## Films that contain antimony: calculated mean nearest-neighbour distance and surface energy

In what follows, 10 films that contain antimony are compared by their mean nearest-neighbour distance and surface energy, all calculated with PET-OMat-S in UPET 0.3.1.

| crystal | crystal structure | film | mean nearest-neighbour distance (Å) | surface energy (J/m²) |
|---|---|---|---|---|
| Ga3In2SbAs4(010) | Cm | 4.2 Å | 2.5002 | 0.38 |
| Ga3Sb2As(11-20) | P3m1 | 4.3 Å | 2.5399 | 0.37 |
| InNi2Sb(100) | Pmn2_1 | 5.8 Å | 2.5258 | 1.05 |
| OsSbSe(001) | P2_1/c | 8.8 Å | 2.4813 | 1.09 |
| Al3GaSb3As(11-20) | R3m | 6.5 Å | 2.6026 | 0.54 |
| CoSbS(100) | Pmn2_1 | 5.4 Å | 2.2445 | 0.96 |
| GaSb(100) | I-4m2 | 10.9 Å | 2.8786 | 0.21 |
| TaGe2Sb(11-20) | R3m | 7.3 Å | 2.6621 | 0.60 |
| Al4InSb5(11-20) | R3m | 8.9 Å | 2.7014 | 0.48 |
| SrCd2Sb2(11-20) | P-3m1 | 4.8 Å | 2.9571 | 0.37 |

Between GaSb(100) and OsSbSe(001) lies the full spread in surface energy, from 0.21 J/m² to 1.09 J/m². As a rule, the surface energy tends to be lower where the mean nearest-neighbour distance is larger. One exception is TaGe2Sb(11-20): its mean nearest-neighbour distance is larger than that of Ga3In2SbAs4(010) (2.6621 Å against 2.5002 Å), yet its surface energy, 0.60 J/m², is higher than that of Ga3In2SbAs4(010), 0.38 J/m². In the comparison of Al4InSb5(11-20) with Ga3Sb2As(11-20), the tendency is also broken. Here Al4InSb5(11-20) shows the larger mean nearest-neighbour distance, 2.7014 Å as opposed to 2.5399 Å, but a surface energy of 0.48 J/m² that is higher than the 0.37 J/m² of Ga3Sb2As(11-20). Ga3In2SbAs4(010) and InNi2Sb(100) have nearly the same mean nearest-neighbour distance (2.5002 Å and 2.5258 Å) but clearly different surface energies (0.38 J/m² and 1.05 J/m²).